The table below gives the density and mean nearest-neighbour distance for 9 crystals that contain nickel. All numbers come from MACE-MPA-0 calculations run in MACE.

```
crystal      structure  density (g/cm³)  mean nearest-neighbour distance (Å)
ZnNiSeS             Cm              4.9                               2.3129
AlNi3             Pmmn              7.4                               2.4977
LuNi2      cubic Laves             10.9                               2.6483
Fe4Ni4Ir        I4/mmm             10.1                               2.5307
FeNi3Si2         P-3m1              7.3                               2.3413
CoNi4Si10         I4/m              4.8                               2.3301
Fe7Co5Ni2         Cmmm              8.2                               2.4619
In4Ni7Au          P2/m             10.2                               2.5982
NiAgAsBr           R3m              6.4                               2.5398
```

Of all crystals in the table, LuNi2 has the largest mean nearest-neighbour distance, at 2.6483 Å. ZnNiSeS has the smallest mean nearest-neighbour distance, at 2.3129 Å. The columns for mean nearest-neighbour distance and density show a trend. The density mostly increases as the mean nearest-neighbour distance increases. The trend does not hold for NiAgAsBr and Fe7Co5Ni2. NiAgAsBr has a mean nearest-neighbour distance of 2.5398 Å, while Fe7Co5Ni2 has 2.4619 Å. However, NiAgAsBr has a density of 6.4 g/cm³, which is lower than the 8.2 g/cm³ of Fe7Co5Ni2.